### Data on band gaps for crystals of space group P-43m that contain phosphorus

The table below holds the band gaps of 8 crystals of space group P-43m that contain phosphorus, obtained from SCAN calculations performed in VASP. The structures used here were obtained from an earlier relaxation with PBEsol. The column of mean atomic mass is derived from the formula alone.

| crystal | mean atomic mass (u) | band gap (eV) |
|---|---|---|
| GaB3P4 | 28.3 | 0.626 |
| VHgPb3P4 | 110.8 | 0.000 |
| Al4Sb3P | 63.0 | 1.126 |
| In4PN3 | 66.5 | 0.000 |
| Ga3BP4 | 43.0 | 1.408 |
| In4P3N | 70.8 | 0.000 |
| Ga4SbP3 | 61.7 | 0.625 |
| Al3GaP4 | 34.3 | 1.933 |

The mean band gap is 1.148 eV among the 4 crystals that contain gallium and 0.281 eV among the others. In most cases, the band gap is smaller where the mean atomic mass is higher. Compared with GaB3P4, Ga3BP4 has a higher mean atomic mass, 43.0 u against 28.3 u, and nevertheless a larger band gap, 1.408 eV against 0.626 eV.